### On the minimum direct gaps of crystals of space group P-6m2

We calculated the minimum direct gaps of 13 crystals of space group P-6m2 with LDA in GPAW. The table reports the results. The crystal structures had been relaxed beforehand with a different method, PBE+D3(BJ). The column of mean atomic masses is taken from the formulas rather than computed.

\begin{tabular}{lrr}
\hline
crystal & minimum direct gap (eV) & mean atomic mass (u) \\
\hline
AlB7N8 & 2.6 & 13.4 \\
AlGa3B2N6 & 1.8 & 28.5 \\
WMoS4 & 1.5 & 68.0 \\
W3MoS8 & 1.5 & 75.3 \\
GeSiC2 & 1.4 & 31.2 \\
W3MoSe8 & 1.3 & 106.6 \\
Mo2Se3S & 0.9 & 76.8 \\
YPbPI2 & 0.8 & 116.2 \\
GaSe & 0.6 & 74.3 \\
B6PN5 & 0.5 & 13.8 \\
InS & 0.5 & 73.4 \\
B4PN3 & 0.2 & 14.5 \\
Ga6PN5 & 0.2 & 43.3 \\
\hline
\end{tabular}

Within this set, knowing the minimum direct gap of a crystal says little about its mean atomic mass. A mean minimum direct gap of 0.4 eV holds for the 4 crystals that contain phosphorus. The rest have a mean of 1.3 eV.